Work function, density of states near the Fermi level and net spin moment per atom computed for films that contain nickel

The table lists the work function, density of states near the Fermi level and net spin moment per atom of 15 films that contain nickel. All values were calculated with PBEsol in VASP.

| crystal | crystal structure | film | work function (eV) | DOS within 0.2 eV of the Fermi level (states/eV per atom) | net moment per atom (μB) |
|---|---|---|---|---|---|
| Fe3Ni2(110) | C2/m | 11.2 Å | 4.8 | 1.0 | 1.8 |
| Fe2CoNi2(110) | I4/mmm | 3.5 Å | 4.8 | 1.3 | 1.8 |
| Ni5Pt(100) | C2/m | 6.1 Å | 5.2 | 1.8 | 0.6 |
| FeCoNi(110) | I4mm | 6.9 Å | 4.7 | 1.2 | 1.7 |
| Fe2Ni5(100) | C2/m | 10.0 Å | 4.9 | 1.1 | 1.2 |
| CoNiRh2(100) | – | 8 Å, Ni at the surface | 5.2 | 1.6 | 0.9 |
| Co3Ni2(0001) | – | 10 Å, Ni at the surface | 5.1 | 1.2 | 1.2 |
| CoNiPt(010) | Imm2 | 3.6 Å | 5.0 | 1.5 | 1.0 |
| Fe2Co3Ni3(111) | – | 8 Å, Co at the surface | 5.2 | 1.0 | 1.5 |
| Mn2NiPd(110) | – | 8 Å, Mn at the surface | 4.6 | 0.6 | 2.2 |
| Fe5Ni4Pt(110) | P4/mmm | 5.4 Å | 4.9 | 1.0 | 1.7 |
| FeNi2Pt2(10-11) | R-3m | 9.1 Å | 5.2 | 1.3 | 0.9 |
| CrNiAs2(11-20) | – | 7 Å, Cr at the surface | 4.6 | 0.8 | 0.3 |
| Y4CrNi3(001) | – | 11 Å, Cr at the surface | 3.3 | 0.9 | 0.5 |
| Fe5Ni2(100) | C2/m | 4.1 Å | 4.7 | 1.2 | 2.1 |

Knowing the work function of a crystal in this table says little about its net spin moment per atom. The net spin moment per atom ranges from 0.3 μB for CrNiAs2(11-20) to 2.2 μB for Mn2NiPd(110).